Crystals that contain manganese: maximum atomic spin moments

For 11 crystals that contain manganese, I give the maximum atomic spin moments below. These are calculated values, obtained with PBEsol as implemented in FLEUR. All calculations start from structures relaxed with r2SCAN. Mean atomic masses come from the chemical formulas and are not part of the computed results.

| crystal | mean atomic mass (u) | max. spin moment of an atom (μB) |
|---|---|---|
| ZrMn2 (cubic Laves) | 67 | 0.99 |
| Mn3CdGe2 (P6/mmm) | 70 | 2.60 |
| MnSb (NiAs type) | 88 | 3.47 |
| MnO (wurtzite) | 35 | 4.25 |
| Mn3Ge (Cu3Au type) | 59 | 2.35 |
| MnGa4Ir3 (Im-3m) | 114 | 1.47 |
| ScMn3S4 (Pm-3m) | 42 | 4.23 |
| Mn2AlCo (F-43m) | 49 | 3.03 |
| TiMnO3 (R3c) | 30 | 4.34 |
| MnFeNi9Pt (Amm2) | 70 | 3.23 |
| CaMnO2 (P4/mmm) | 32 | 4.40 |

- On the whole, a higher mean atomic mass mostly comes with a smaller maximum atomic spin moment here.
- Compare MnSb with Mn3Ge: MnSb has the higher mean atomic mass (88 u versus 59 u), but a maximum atomic spin moment (3.47 μB) that is larger than that of Mn3Ge (2.35 μB).
- For maximum atomic spin moment, the range runs from 0.99 μB for ZrMn2 up to 4.40 μB for CaMnO2.
- Mean maximum atomic spin moment: 4.33 μB for the 3 crystals that contain oxygen, 2.67 μB for all others.